We take 15 films that contain carbon and compare their surface energy and mean nearest-neighbour distance, calculated with CHGNet 0.3.0 using the chgnet package.

\begin{tabular}{lrrrr}
\hline
crystal & crystal structure & film & surface energy (J/m²) & mean nearest-neighbour distance (Å) \\
\hline
Si4GeC3(010) & Cm & 4.8 Å & 1.3 & 1.917 \\
SiGe6C(11-20) & P3m1 & 5.8 Å & 0.3 & 2.230 \\
GeSn2C(100) & Pmn2\_1 & 7.8 Å & 0.5 & 2.285 \\
NaC(110) & I4\_1/acd & 9.5 Å & 0.3 & 1.900 \\
Ti2BC(100) & P2\_1/m & 4.4 Å & 1.6 & 2.035 \\
PtSi2SnC2(010) & Imm2 & 9.7 Å & 1.2 & 1.994 \\
NbWCN(010) & Cm & 4.4 Å & 1.8 & 2.076 \\
CaCd2C3N6(010) & C2/m & 16.0 Å & 0.2 & 1.519 \\
YNi2B2C(100) & I4/mmm & 3.5 Å & 1.2 & 1.806 \\
Fe2C(001) & Pnnm & 4.2 Å & 1.9 & 1.900 \\
Sc2SeC(11-20) & R-3m & 5.3 Å & 1.2 & 2.369 \\
TaC(001) & rock salt & 8.9 Å & 0.6 & 2.185 \\
Si3C(11-20) & P3m1 & 6.8 Å & 0.7 & 1.981 \\
V2BC(110) & P4/mmm & 4.2 Å & 1.6 & 2.047 \\
Si2GeC(11-20) & R3m & 5.0 Å & 0.8 & 1.981 \\
\hline
\end{tabular}

The largest mean nearest-neighbour distance belongs to Sc2SeC(11-20), at 2.369 Å, and the smallest mean nearest-neighbour distance to CaCd2C3N6(010), at 1.519 Å. There is no clear pattern between surface energy and mean nearest-neighbour distance across these crystals.